The table contains 13 point defects in crystals that contain iridium. For each crystal it shows the defect formation energy and density of states near the Fermi level, calculated with PBE in CP2K.

```
crystal      crystal structure                                               defect  defect formation energy (eV)  DOS within 0.4 eV of the Fermi level (states/eV per atom)
PtIrW2                    Pmm2                         Pt vacancy, cell of 31 atoms                         3.708                                                        0.6
HfIrRu2O8                 Pmmm  O vacancy (next to 2 Hf and 1 Ir), cell of 23 atoms                         4.246                                                        0.6
RhIr3O8                   P2/m            O vacancy (site 2 of 4), cell of 23 atoms                         3.066                                                        0.5
YCoIrSi2                 I-4m2                   Y-on-Co antisite, cell of 25 atoms                         2.619                                                        0.5
KIr4O8                    I4/m                     B interstitial, cell of 27 atoms                         0.216                                                        0.5
Ir3WO8                    Cmmm            O vacancy (site 1 of 3), cell of 23 atoms                         3.507                                                        0.5
Al4CuPtIr2                  Pm                  Cu-on-Pt antisite, cell of 32 atoms                         1.120                                                        0.4
ZnIr2Si2                 P-3m1                         Si vacancy, cell of 29 atoms                         1.915                                                        0.4
LaIrGe3                   I4mm    Ir-on-Ge antisite (4-fold site), cell of 25 atoms                         0.825                                                        0.3
Al4RhIr                 I4/mmm                     N interstitial, cell of 25 atoms                        −1.035                                                        0.3
Al3NiCuIr                 P4mm                  Al-on-Ir antisite, cell of 24 atoms                         2.220                                                        0.3
PdPt2IrSi4                  Pm           Si vacancy (site 1 of 4), cell of 31 atoms                         1.594                                                        0.3
Ni3IrSi2Ge2               I4mm    Si-on-Ge antisite (6-fold site), cell of 32 atoms                        −0.655                                                        0.2
```

- The highest defect formation energy in the table belongs to the O vacancy in HfIrRu2O8 (4.246 eV), and the lowest to the N interstitial in Al4RhIr (−1.035 eV).
- Crystals with a higher density of states near the Fermi level mostly have a higher defect formation energy as well. This is a tendency, not a strict rule.
- The B interstitial in KIr4O8 and the Al-on-Ir antisite in Al3NiCuIr do not follow this tendency. The B interstitial in KIr4O8 has the higher density of states near the Fermi level (0.5 states/eV per atom against 0.3 states/eV per atom), but its defect formation energy is lower (0.216 eV against 2.220 eV).

The energies below describe neutral defects. Any atom added or removed is exchanged with the pure element.